The table below lists the density of states near the Fermi level, maximum zone-centre phonon frequency without LO shift, minimum optical phonon frequency and mean nearest-neighbour distance of 8 crystals of space group Pmmm, all calculated with PBEsol in SIESTA.

| crystal | DOS within 0.2 eV of the Fermi level (states/eV per atom) | max. phonon at Γ, no LO shift (cm⁻¹) | min. optical phonon at Γ (cm⁻¹) | mean nearest-neighbour distance (Å) |
|---|---|---|---|---|
| TaW2Mo | 0.40 | 256.3 | 145 | 2.746 |
| TiAl2Mo | 0.56 | 365.2 | 22 | 2.704 |
| NiPdPtRu | 1.51 | 243.4 | 139 | 2.661 |
| MnNiPdPt | 0.92 | 251.7 | 125 | 2.635 |
| Ti3VSi2Ge2 | 0.67 | 394.8 | 53 | 2.573 |
| FeCoNiPd | 0.75 | 264.7 | 133 | 2.526 |
| TiCoCu2 | 0.61 | 301.2 | 99 | 2.360 |
| CuPbSO | 0.39 | 410.6 | −148 | 2.299 |

- Crystals with a higher maximum zone-centre phonon frequency without LO shift tend, on the whole, to have a lower density of states near the Fermi level.
- Compare Ti3VSi2Ge2 with TaW2Mo. The maximum zone-centre phonon frequency without LO shift of Ti3VSi2Ge2 is higher (394.8 cm⁻¹ against 256.3 cm⁻¹), while its density of states near the Fermi level is higher (0.67 states/eV per atom against 0.40 states/eV per atom).
- TaW2Mo and MnNiPdPt have almost the same maximum zone-centre phonon frequency without LO shift, 256.3 cm⁻¹ and 251.7 cm⁻¹, but clearly different densities of states near the Fermi level: 0.40 states/eV per atom and 0.92 states/eV per atom.
- Taking the 3 crystals that contain palladium on their own, we find a mean density of states near the Fermi level of 1.06 states/eV per atom. For the remainder the mean is 0.53 states/eV per atom.

Where a phonon frequency is listed as negative, it is in fact imaginary. Such a mode indicates that this form of the structure is unstable.